Table 1 lists the maximum atomic spin moment and band gap on the k-point mesh of 8 crystals of space group R-3, calculated at the r2SCAN level with VASP. The crystal structures used here had previously been relaxed with PBE+U. Zero stands for any gap under 0.1 eV. The mean atomic mass is not a calculated quantity but follows directly from the chemical formula.

| crystal | max. spin moment of an atom (μB) | gap on the k-point mesh (eV) | mean atomic mass (u) |
|---|---|---|---|
| La2GaCoO6 | 0.00 | 1.54 | 50.2 |
| MgMn7O12 | 3.89 | 0.00 | 30.0 |
| SrV2Co2O8 | 2.63 | 1.42 | 33.5 |
| CoGeB2O6 | 2.73 | 1.87 | 24.9 |
| BaV2Cd2O8 | 0.00 | 3.37 | 45.5 |
| MnAg8O6 | 3.00 | 0.00 | 67.6 |
| Mn4Ni3PbO12 | 3.75 | 0.00 | 39.8 |
| KNiAsO4 | 1.69 | 2.84 | 33.8 |

With few exceptions, the band gap on the k-point mesh is smaller where the maximum atomic spin moment is larger. For KNiAsO4 and La2GaCoO6, the trend does not hold: the maximum atomic spin moment is 1.69 μB for KNiAsO4 and 0.00 μB for La2GaCoO6, whereas the band gap on the k-point mesh is 2.84 eV and 1.54 eV, respectively, so the band gap on the k-point mesh of KNiAsO4 is larger. Separating the 3 crystals that contain manganese from the rest gives mean maximum atomic spin moments of 3.55 μB and 1.41 μB, respectively.